Using GPAW with LDA, we calculated the lattice parameter b, density, lattice parameter a and formation energy for 8 crystals of space group F222. The table shows what came out.

```
crystal  b (Å)  density (g/cm³)  a (Å)  formation energy (eV/atom)
HfTaSi4  8.369              8.9   4.87                       −0.58
TaNbSi4  8.332              7.5   4.74                       −0.57
TiWSi4   8.158              7.1   4.62                       −0.52
ZrTaSi4  8.397              7.1   4.90                       −0.60
Al3Cd5   8.422              7.1   6.22                        0.10
TiTaSi4  8.207              6.8   4.75                       −0.61
TiMoSi4  8.144              5.3   4.63                       −0.60
TiVSi4   7.998              4.5   4.63                       −0.60
```

Al3Cd5 has the largest lattice parameter a here, 6.22 Å, while TiWSi4 has the smallest lattice parameter a, 4.62 Å. On the whole, the lattice parameter a goes up with the lattice parameter b: where the lattice parameter b is larger, the lattice parameter a tends to be larger too.

TiWSi4 and TiVSi4 go against this. Although TiWSi4 has the larger lattice parameter b of the two, 8.158 Å against 7.998 Å, its lattice parameter a is smaller, 4.62 Å against 4.63 Å. Averaged over the 4 crystals that contain titanium, the lattice parameter a is 4.66 Å. For the rest it is 5.18 Å. Along TiTaSi4 4.75 Å, ZrTaSi4 4.90 Å, HfTaSi4 4.87 Å, where a single element moves down its group, the lattice parameter a follows no steady direction.